**Crystals that contain silicon, calculated minimum direct gaps**

The table lists minimum direct gaps for 8 crystals that contain silicon, calculated with revPBE in Elk 10.4.9. Atomic positions and cells were first relaxed with PBE. Mean atomic mass is fixed by the formula, so it is not a result of these calculations.

```
crystal     structure  mean atomic mass (u)  minimum direct gap (eV)
SiC       zinc blende                    20                    4.542
SiGeO4           Cmmm                    27                    2.760
SnSiO4           Cmmm                    35                    1.853
VCoSi    half-Heusler                    46                    1.075
SiGe      zinc blende                    50                    1.361
SiGe         wurtzite                    50                    0.417
SiGe               Cm                    50                    1.072
TiPtSi   half-Heusler                    90                    1.761
```

The mean atomic mass and the minimum direct gap tend to move in opposite directions: a higher mean atomic mass mostly comes with a smaller minimum direct gap. TiPtSi does not fit this trend. Its mean atomic mass is higher than that of VCoSi (90 u against 46 u), yet its minimum direct gap is larger (1.761 eV against 1.075 eV). The minimum direct gap is largest for SiC, at 4.542 eV, and smallest for SiGe (wurtzite), at 0.417 eV.